Data set of effective electron mass and effective hole mass for crystals that contain magnesium

This data set lists the effective electron mass and effective hole mass of 10 crystals that contain magnesium, all calculated with PBE+D3 in SIESTA.

```
crystal         structure  electron mass (mₑ)  hole mass (mₑ)
CaMgGe       half-Heusler                0.38            1.01
Mg6TeSeS4              R3                0.24            0.75
Mg2Zn3CdO6             Cm                0.21            0.74
Mg2ZnCd3O6             Cm                0.16            0.52
Mg2HgS3            P6_3mc                0.18            0.50
Mg2SiSnP4             I-4                0.48            0.39
Mg3ZnTe4            P-43m                0.16            0.36
MgZnTe2             P-4m2                0.13            0.30
Mg2Cd3HgTe6            C2                0.09            0.23
MgCdHgTe3            C222                0.08            0.19
```

There is a tendency, with some exceptions, for the effective electron mass to be larger in crystals where the effective hole mass is larger. Mg2Zn3CdO6 and Mg2SiSnP4 go against this tendency. The effective hole mass of Mg2Zn3CdO6 (0.74 mₑ) is larger than that of Mg2SiSnP4 (0.39 mₑ), yet its effective electron mass (0.21 mₑ) is smaller than the effective electron mass of Mg2SiSnP4 (0.48 mₑ). Of all crystals in the table, CaMgGe has the largest effective hole mass (1.01 mₑ) and MgCdHgTe3 the smallest (0.19 mₑ). Averaged over the 3 crystals that contain mercury, the effective hole mass is 0.31 mₑ. For the remaining crystals the mean is 0.58 mₑ.